Calculated density of states near the Fermi level and formation energy for crystals that contain tin

The following density of states near the Fermi level and formation energy values were obtained from GPAW 26.7.0 calculations with r2SCAN. The set comprised 10 crystals that contain tin. The mean atomic mass was not a result of the calculations. It followed from the chemical formula.

```
crystal     structure  DOS within 0.2 eV of the Fermi level (states/eV per atom)  formation energy (eV/atom)  mean atomic mass (u)
SnSb        CsCl type                                                        0.6                        0.27                   120
AgSn2Pb2         Ccc2                                                        0.5                        0.10                   152
Sn3Bi           I-42d                                                        0.5                        0.13                   141
NiCu5Sn2         Amm2                                                        0.4                        0.00                    77
AgSn        CsCl type                                                        0.3                        0.21                   113
In3Cu4Sn         Pmm2                                                        0.3                        0.02                    90
CdHg2SnTe4       Pmmm                                                        0.3                       −0.21                   143
SnSbO4          I-4m2                                                        0.2                       −1.49                    51
BaAl2SnO6      P4/mmm                                                        0.1                       −2.40                    41
GeSn5C4          Imm2                                                        0.1                        0.69                    71
```

As a rule, where the mean atomic mass was higher, the density of states near the Fermi level was higher too. Against the tendency, AgSn shows a higher mean atomic mass than NiCu5Sn2 (113 u vs. 77 u), while its density of states near the Fermi level is lower (0.3 states/eV per atom vs. 0.4 states/eV per atom).